### The minimum direct gap and formation energy of crystals that contain gallium

This table gives the minimum direct gap and formation energy of 14 crystals that contain gallium. The figures were calculated, using PBE within the unnamed code. The mean atomic mass is simply read off from the formula of each crystal, not obtained from the calculations.

```
crystal     structure  minimum direct gap (eV)  formation energy (eV/atom)  mean atomic mass (u)
Ba2NbGaO6        Pmm2                     1.61                       -2.62                    53
AlGaO3             Cm                     3.10                       -2.39                    29
Ca2Ga2O5         Ima2                     2.18                       -2.36                    33
GaInO3           C2/m                     1.49                       -1.70                    47
Ga2O3            Cmcm                     1.26                       -1.54                    37
GaCuO2       P6_3/mmc                     1.47                       -1.30                    41
Al5GaN6          P31m                     3.61                       -1.22                    24
HfGaN2F         P-6m2                     1.54                       -1.12                    59
AlGa2InS6          Cm                     1.12                       -0.67                    47
YAlGa2N4          R3m                     1.46                       -0.55                    39
Ga2S3            R-3c                     0.48                       -0.50                    47
GaAlAs2         P-4m2                     0.86                       -0.42                    62
Ga3InP4            Cm                     0.92                       -0.35                    56
GaCuAsCl   I2_12_12_1                     0.33                       -0.27                    61
```

For the formation energy, the extremes are GaCuAsCl (-0.27 eV/atom) and Ba2NbGaO6 (-2.62 eV/atom), the former being the highest and the latter the lowest. The minimum direct gap and the formation energy tend to move in opposite directions: a larger minimum direct gap mostly goes with a lower formation energy. Compare Al5GaN6 with Ba2NbGaO6. The minimum direct gap is 3.61 eV for Al5GaN6 and 1.61 eV for Ba2NbGaO6, so Al5GaN6 has the larger minimum direct gap, but its formation energy is higher: -1.22 eV/atom against -2.62 eV/atom. A further exception is HfGaN2F, which has a larger minimum direct gap than Ga2O3 (1.54 eV compared with 1.26 eV) but a higher formation energy (-1.12 eV/atom compared with -1.54 eV/atom). If we separate out the 6 crystals that contain oxygen, their mean formation energy comes to -1.99 eV/atom, compared with -0.64 eV/atom for the rest.